This table gives the surface energy and mean nearest-neighbour distance of 13 films that contain nitrogen. All values were calculated with PET-OMat-S using UPET.

```
crystal         crystal structure    film  surface energy (J/m²)  mean nearest-neighbour distance (Å)
ScBN2(001)                   C2/m  14.6 Å                    0.5                               1.6598
GaAlN2(11-20)                P3m1   7.9 Å                    2.0                               1.8722
ScAlN2(11-20)                P3m1   5.0 Å                    1.5                               1.8995
Ga2PN(11-20)                 P3m1   3.6 Å                    0.2                               1.9613
VN(11-20)                 WC type   9.5 Å                    3.1                               2.0051
Sc2AlInN4(010)               C2/m   4.8 Å                    2.2                               2.0309
Zr2AlN3(001)               I4/mmm  20.0 Å                    1.2                               2.0946
Ti2SnBrN3(110)             P4/mmm   4.3 Å                   -0.2                               2.1117
GaInSbN(11-20)                R3m   3.9 Å                    0.2                               2.1172
ZrHfTiN3(010)                Imm2   6.7 Å                    1.1                               2.1807
Ti2AlN(11-20)            P6_3/mmc   7.5 Å                    2.2                               2.2095
Hf4CN(010)                   Cmmm  11.4 Å                    1.8                               2.2250
Y2ScInN4(110)                P4mm  11.9 Å                    0.8                               2.2851
```

For these crystals, knowing the mean nearest-neighbour distance says little about the surface energy. The surface energy ranges from -0.2 J/m² for Ti2SnBrN3(110) to 3.1 J/m² for VN(11-20). Averaged over the 5 crystals that contain aluminium, the surface energy is 1.8 J/m². For the remaining crystals, the mean is 0.9 J/m².